## Calculated formation energy, volume per atom and net spin moment per atom outside the frozen 4f shells of crystals that contain iron

Calculations with VASP at the PBE level yielded the formation energy, volume per atom and net spin moment per atom outside the frozen 4f shells reported below for 20 crystals that contain iron. The mean atomic mass given in the table follows from the composition alone and does not depend on the calculations.

| crystal | structure | mean atomic mass (u) | formation energy (eV/atom) | volume per atom (Å³) | net moment per atom, without frozen 4f (μB) |
|---|---|---|---|---|---|
| BaNd2FeS5 | I4/mcm | 71 | -1.98 | 23.3 | 0.444 |
| DyFeCu12 | Fm-3c | 70 | -0.01 | 13.7 | 0.159 |
| NdFeSn | Amm2 | 106 | -0.23 | 22.3 | 0.626 |
| Nd4Fe3B6 | R-3m | 62 | -0.29 | 14.7 | 0.193 |
| Li2Nd3Fe6 | Im-3m | 71 | 0.21 | 17.2 | 1.062 |
| HoGa6Fe6 | Immm | 71 | -0.32 | 14.2 | 0.841 |
| DyCd2Fe4 | I4/mcm | 87 | 0.16 | 17.6 | 1.260 |
| Er12In3Fe2 | I4/mmm | 145 | -0.23 | 26.5 | 0.033 |
| Pr4Fe3Sb8 | I-42m | 114 | -0.61 | 25.9 | 0.158 |
| Ho3Fe2Si3 | Cmcm | 86 | -0.68 | 18.0 | 0.000 |
| SmCr2Fe4Sb6 | Cmcm | 93 | 0.00 | 18.4 | 1.051 |
| HoTl2Fe3 | P6/mmm | 124 | 0.28 | 18.8 | 1.021 |
| SrTm2Fe6As6 | Immm | 81 | -0.55 | 16.2 | 0.000 |
| HoV2Fe10 | Immm | 63 | -0.08 | 12.8 | 1.277 |
| Ho4FeAs | P4/mcc | 132 | -0.41 | 24.3 | 0.046 |
| Tm3Zn2Fe2 | Pnma | 107 | -0.12 | 19.6 | 0.371 |
| PrFe4B4 | P4_2/n | 45 | -0.42 | 10.6 | 0.063 |
| PrAlIn3Fe6 | R-3c | 77 | 0.28 | 18.6 | 1.254 |
| Dy2Fe3Ru9P7 | P-6 | 77 | -0.68 | 14.2 | 0.241 |
| TbErTi2Fe22 | Cm | 63 | -0.08 | 12.9 | 1.621 |

The formation energy and the net spin moment per atom outside the frozen 4f shells tend to increase together, so that crystals whose formation energy is higher mostly show a larger net spin moment per atom outside the frozen 4f shells. Not all pairs follow the trend. For Er12In3Fe2, the formation energy is higher than for BaNd2FeS5 (-0.23 eV/atom against -1.98 eV/atom), while the net spin moment per atom outside the frozen 4f shells of Er12In3Fe2 (0.033 μB) is smaller than that of BaNd2FeS5 (0.444 μB).